I ran r2SCAN calculations in VASP 6.6.1 for 12 oxygen vacancies. The table gives their defect formation energy, outward shift of the neighbours and maximum shift of a host atom.

| crystal | crystal structure | defect | defect formation energy (eV) | mean outward shift of neighbours (Å) | max. shift of a host atom (Å) |
|---|---|---|---|---|---|
| Mg2ZnO3 | P-3m1 | O vacancy (next to 6 Mg), cell of 23 atoms | 7.463 | 0.01 | 0.0 |
| Na3ClO | Pm-3m | O vacancy, cell of 34 atoms | 5.576 | 0.06 | 0.1 |
| LaYO3 | P3m1 | O vacancy (12-fold site), cell of 29 atoms | 6.762 | 0.03 | 0.1 |
| BaTiO3 | Amm2 | O vacancy (next to 2 Ti), cell of 29 atoms | 5.975 | 0.09 | 0.1 |
| HfTi3O8 | Cm | O vacancy (site 3 of 8), cell of 35 atoms | 5.498 | 0.08 | 0.1 |
| Hf2SiGeO8 | I-4 | O vacancy (next to 1 Si), cell of 23 atoms | 6.419 | −0.20 | 0.2 |
| Ta2O5 | Cmmm | O vacancy (site 1 of 3), cell of 27 atoms | 1.937 | 0.04 | 0.2 |
| Zr2HfTiO8 | I-4 | O vacancy (3-fold site), cell of 23 atoms | 6.303 | −0.03 | 0.2 |
| Li3AsO4 | Pmn2_1 | O vacancy (site 1 of 3), cell of 31 atoms | 3.499 | −0.21 | 0.3 |
| Ba2ZrSnO6 | P4/mmm | O vacancy (next to 2 Sn), cell of 29 atoms | 4.986 | −0.17 | 0.3 |
| ZrNbO4 | P-4m2 | O vacancy (4-fold site), cell of 23 atoms | 4.807 | −0.45 | 0.5 |
| Al2O3 | R3m | O vacancy (site 3 of 3), cell of 34 atoms | 1.970 | −0.11 | 0.7 |

Maximum shift of a host atom and outward shift of the neighbours mostly move in opposite directions. Where the maximum shift of a host atom is larger, the outward shift of the neighbours is usually smaller. Compare the O vacancy in Na3ClO with the O vacancy in Mg2ZnO3. The O vacancy in Na3ClO has the larger maximum shift of a host atom of the two, 0.1 Å against 0.0 Å. Its outward shift of the neighbours is still larger, 0.06 Å against 0.01 Å. The O vacancy in BaTiO3 comes out with the largest outward shift of the neighbours, 0.09 Å. At the other end is the O vacancy in ZrNbO4, with −0.45 Å. 3 crystals in the table contain zirconium. Their mean outward shift of the neighbours is −0.22 Å, against −0.02 Å for the others. These are neutral defects. The energies are given for atoms exchanged with the pure elements.